## Crystals of space group P-62m that contain antimony: mean nearest-neighbour distance and formation energy

The following table brings together 9 crystals of space group P-62m that contain antimony, with mean nearest-neighbour distance and formation energy for each, as calculated with MACE-MPA-0 in the program MACE.

| crystal | mean nearest-neighbour distance (Å) | formation energy (eV/atom) |
|---|---|---|
| LaRhSb | 2.9394 | -0.9709 |
| Zr6ZnSb2 | 2.8565 | -0.5138 |
| Sc6FeSb2 | 2.8431 | -0.5778 |
| Zr6InCoSb | 2.8208 | -0.4259 |
| Hf6FeSb2 | 2.8010 | -0.4457 |
| FePtSb | 2.6864 | 0.0970 |
| Li18SbAs5 | 2.5709 | -0.6885 |
| FeNiSb | 2.5407 | 0.1039 |
| Mn3Co3Sb2As | 2.4633 | -0.0798 |

The mean nearest-neighbour distance spans a range from 2.4633 Å for Mn3Co3Sb2As up to 2.9394 Å for LaRhSb. There is a general trend linking the two properties. Crystals whose formation energy is higher mostly have a mean nearest-neighbour distance that is smaller. Zr6InCoSb and Li18SbAs5 go against the tendency: Zr6InCoSb has the higher formation energy of the two (-0.4259 eV/atom against -0.6885 eV/atom), while its mean nearest-neighbour distance is larger (2.8208 Å against 2.5709 Å).